## Crystals that contain arsenic: mean nearest-neighbour distance and density

Using VASP 6.6.1 at the PBE level, we obtained the mean nearest-neighbour distance and density of 11 crystals that contain arsenic, as listed below.

| crystal | mean nearest-neighbour distance (Å) | density (g/cm³) |
|---|---|---|
| In4AsP3 (I2_12_12_1) | 2.5940 | 4.79 |
| ZnSnAs2 (R3m) | 2.5430 | 5.27 |
| NdRh2As2 (P4/nmm) | 2.6283 | 8.97 |
| KHg4As3 (P4/mmm) | 2.8853 | 8.18 |
| MgSnAs2 (R3m) | 2.6148 | 4.24 |
| Ga5Sb2As3 (Cm) | 2.5301 | 5.19 |
| Al3Ga3AsN5 (Cm) | 1.9863 | 4.69 |
| Ga7Sb3AsP3 (R3) | 2.4612 | 4.89 |
| In5Sb2As2P (Cm) | 2.6859 | 5.26 |
| Rb2Cd8As5P (Pm) | 2.8000 | 5.50 |
| AlGa3As2P2 (I2_12_12_1) | 2.4181 | 4.18 |

KHg4As3 shows the largest mean nearest-neighbour distance in the set, 2.8853 Å, and Al3Ga3AsN5 the smallest, 1.9863 Å. With few exceptions, the mean nearest-neighbour distance is larger where the density is higher. Exceptions do occur. Ga5Sb2As3 has a higher density than MgSnAs2 (5.19 g/cm³ against 4.24 g/cm³), yet its mean nearest-neighbour distance is smaller (2.5301 Å against 2.6148 Å). Nor does the tendency hold for NdRh2As2 and Rb2Cd8As5P. Here the density of NdRh2As2, 8.97 g/cm³, is higher than the 5.50 g/cm³ of Rb2Cd8As5P, but the corresponding mean nearest-neighbour distance values are 2.6283 Å and 2.8000 Å, so the mean nearest-neighbour distance of NdRh2As2 is smaller.